Here are Young's modulus and volume per atom for 13 crystals of three elements. All values come from PET-OMAD-S+D3(BJ) calculations run in UPET 0.3.1.

```
crystal   structure  Young's modulus (GPa)  volume per atom (Å³)
Be2BrCl3         Cm                  19.36                  21.8
Mg4AsBr5      P-62m                  21.90                  27.4
ZnCd3Se4       P2_1                  44.32                  25.7
As2Te2S         R3m                  57.71                  23.0
AlIn3As4       Pmm2                  69.77                  26.0
Al4SbAs3      P-43m                  87.15                  23.7
Mo4Te5S3         Pm                 105.21                  20.7
Al5AsP4         R3m                 105.63                  20.4
AlGa3P4       P-43m                 113.88                  19.7
WMo3S8        P-6m2                 128.53                  16.3
MgSnN2        I-42d                 153.56                  13.7
Ga6InN7         R3m                 227.76                  11.7
Sc5Al2N7       R-3m                 389.02                  10.1
```

Mg4AsBr5 comes out with the largest volume per atom, 27.4 Å³. The smallest volume per atom belongs to Sc5Al2N7, at 10.1 Å³. Roughly speaking, volume per atom runs against Young's modulus: a higher Young's modulus mostly goes with a smaller volume per atom. AlIn3As4 and Be2BrCl3 don't fit this. The Young's modulus of AlIn3As4 is higher (69.77 GPa vs. 19.36 GPa), but its volume per atom of 26.0 Å³ is larger than the 21.8 Å³ of Be2BrCl3.